Electron affinity and net spin moment per atom of films that contain oxygen

Each row gives the calculated electron affinity and net spin moment per atom of one of 10 films that contain oxygen (PBEsol, the unnamed code).

<table>
<tr><th>crystal</th><th>crystal structure</th><th>film</th><th>electron affinity (eV)</th><th>net moment per atom (μB)</th></tr>
<tr><td>Ba2FeBiO6(110)</td><td>Fm-3m</td><td>11.7 Å</td><td>4.4</td><td>0.299</td></tr>
<tr><td>MgVO3(010)</td><td>Cmcm</td><td>20.3 Å</td><td>3.8</td><td>0.200</td></tr>
<tr><td>Sr2Fe2Se2OF2(100)</td><td>I4/mmm</td><td>4.0 Å</td><td>4.2</td><td>0.881</td></tr>
<tr><td>Zn2CuGeO4(110)</td><td>–</td><td>8 Å, Ge at the surface</td><td>4.8</td><td>0.125</td></tr>
<tr><td>NbVO4(010)</td><td>P2_1/c</td><td>4.7 Å</td><td>5.0</td><td>0.333</td></tr>
<tr><td>GdGaO3(001)</td><td>C2/m</td><td>11.6 Å</td><td>4.8</td><td>1.400</td></tr>
<tr><td>V2Mn2O7(110)</td><td>C2/m</td><td>15.0 Å</td><td>5.1</td><td>0.909</td></tr>
<tr><td>GdScO3(001)</td><td>Pnma</td><td>8.2 Å</td><td>2.8</td><td>1.400</td></tr>
<tr><td>NiWO4(001)</td><td>P2/c</td><td>4.9 Å</td><td>6.3</td><td>0.333</td></tr>
<tr><td>Li2VAlO4(100)</td><td>Pmmn</td><td>6.0 Å</td><td>2.4</td><td>0.250</td></tr>
</table>

At the extremes of electron affinity stand NiWO4(001) with 6.3 eV and Li2VAlO4(100) with 2.4 eV. These data show no clear trend of electron affinity with net spin moment per atom.